# Crystals of space group P-43m compared by band gap, elastic constant C12 and lattice parameter a

We calculated the band gap, elastic constant C12 and lattice parameter a of 6 crystals of space group P-43m with PBEsol+D3, using SIESTA 5.4.2, and list them in the table. Band gaps calculated with PBEsol+D3 are usually smaller than measured ones.

| crystal | band gap (eV) | C12 (GPa) | a (Å) |
|---|---|---|---|
| Mg4TeSe3 | 2.2 | 43 | 6.04 |
| Zn4TeSe3 | 1.2 | 59 | 5.74 |
| Ga3AlAs4 | 0.9 | 54 | 5.67 |
| Ga3BAs4 | 0.8 | 57 | 5.44 |
| Cd4TeSe3 | 0.6 | 53 | 6.14 |
| Ga3InAs4 | 0.2 | 53 | 5.77 |

On the whole, the elastic constant C12 is lower where the lattice parameter a is larger, although the rule is not strict. One exception is Zn4TeSe3, which has a larger lattice parameter a than Ga3AlAs4 (5.74 Å against 5.67 Å) but a higher elastic constant C12 (59 GPa against 54 GPa). At 59 GPa, the elastic constant C12 of Zn4TeSe3 is the highest in the table. At the other end stands Mg4TeSe3, whose elastic constant C12 of 43 GPa is the lowest.